I calculated the formation energy and mean nearest-neighbour distance of 13 crystals of space group I4/mcm with SevenNet-0, using SevenNet, and collected the results in the table below. Unlike the other columns, the mean atomic mass needs no calculation beyond the formula.

| crystal | mean atomic mass (u) | formation energy (eV/atom) | mean nearest-neighbour distance (Å) |
|---|---|---|---|
| InTe | 121.2 | -0.3185 | 3.0577 |
| Cs3MgBr5 | 91.4 | -1.8352 | 3.0483 |
| Cs3CoBr5 | 95.2 | -1.4570 | 2.9801 |
| Hf2Ge | 143.2 | -0.6624 | 2.7755 |
| Hf2Si | 128.4 | -0.7445 | 2.7336 |
| KBa4P3O | 77.5 | -1.2884 | 2.6957 |
| Ta2Ni | 140.2 | -0.2648 | 2.5792 |
| SrTaO3 | 63.3 | -2.8923 | 2.1886 |
| LaScO3 | 46.4 | -3.5210 | 2.1621 |
| CaSnO3 | 41.4 | -2.2248 | 2.1479 |
| MgHfO3 | 50.2 | -2.8907 | 2.1117 |
| KAuF4 | 52.0 | -1.7637 | 2.1026 |
| MgSnO3 | 38.2 | -1.7817 | 2.0947 |

As a rule, the mean atomic mass is higher where the formation energy is higher, though not in every case. Against this tendency, the mean atomic mass of MgSnO3 (38.2 u) is lower than that of SrTaO3 (63.3 u), although MgSnO3 has a higher formation energy (-1.7817 eV/atom against -2.8923 eV/atom). Of all the crystals here, Ta2Ni has the highest formation energy (-0.2648 eV/atom) and LaScO3 the lowest formation energy (-3.5210 eV/atom). The 6 crystals that contain oxygen have a mean formation energy of -2.4331 eV/atom, the others one of -1.0066 eV/atom.